The table collects the calculated maximum gap near the Fermi level and distance to the site's neighbours of 16 point defects in crystals that contain aluminium, obtained with PBE as implemented in VASP.

\begin{tabular}{lrrrr}
\hline
crystal & crystal structure & defect & max. gap near the Fermi level (eV) & mean distance to neighbours (Å) \\
\hline
Al2Ga2InAs5 & Imm2 & Sn-doped, cell of 30 atoms & 0.26 & 2.6945 \\
AlInAsP & P3m1 & Sn-doped, cell of 36 atoms & 0.63 & 2.6848 \\
AlP & zinc blende & Sn-doped, cell of 54 atoms & 1.62 & 2.5387 \\
Al2SiO5 & Pnma & Cd-doped, cell of 32 atoms & 4.15 & 2.1991 \\
Al3Ga3As4P2 & Cm & 16.7\% Hg & 0.52 & 2.6283 \\
GaAlSb2 & R3m & Se-doped, cell of 28 atoms & 0.22 & 2.6500 \\
Al3GaIn2N6 & P31m & Zn-doped, cell of 36 atoms & 1.50 & 2.0449 \\
ScAlO3 & Pnma & 4.17\% As & 2.19 & 2.4166 \\
GaAl3As4 & P-4m2 & Zn-doped, cell of 32 atoms & 1.26 & 2.4795 \\
Al2GaInO6 & R3 & Sc-doped, cell of 40 atoms & 3.05 & 2.1053 \\
Al5SbAs4 & I-4 & Te-doped, cell of 40 atoms & 1.35 & 2.7485 \\
Al3Sb2As & P3m1 & Se-doped, cell of 36 atoms & 0.30 & 2.6029 \\
AlAs & zinc blende & P-doped, cell of 32 atoms & 1.46 & 2.4082 \\
Al5Sb2As2P & Cm & S-doped, cell of 30 atoms & 0.78 & 2.5006 \\
Sc2Al2InN5 & R-3m & Cd-doped, cell of 40 atoms & 0.65 & 2.2827 \\
Al3As2P & Cm & Mg-doped, cell of 36 atoms & 1.49 & 2.5527 \\
\hline
\end{tabular}

The largest distance to the site's neighbours in the table is found for Te-doped Al5SbAs4 (2.7485 Å), and the smallest distance to the site's neighbours for Zn-doped Al3GaIn2N6 (2.0449 Å). An inverse relation between distance to the site's neighbours and maximum gap near the Fermi level is seen: the crystals with a larger distance to the site's neighbours mostly show a smaller maximum gap near the Fermi level.

Counter to the trend, Sn-doped AlP shows a maximum gap near the Fermi level of 1.62 eV, which is larger than the 0.65 eV found for Cd-doped Sc2Al2InN5, even though Sn-doped AlP has the larger distance to the site's neighbours (2.5387 Å against 2.2827 Å). A further exception is given by Te-doped Al5SbAs4 and Se-doped Al3Sb2As: Te-doped Al5SbAs4 has the larger distance to the site's neighbours (2.7485 Å against 2.6029 Å), yet its maximum gap near the Fermi level of 1.35 eV is larger than that of Se-doped Al3Sb2As (0.30 eV). Averaged over the 3 crystals that contain oxygen, the distance to the site's neighbours is 2.2403 Å. For the other crystals, the average is 2.5243 Å.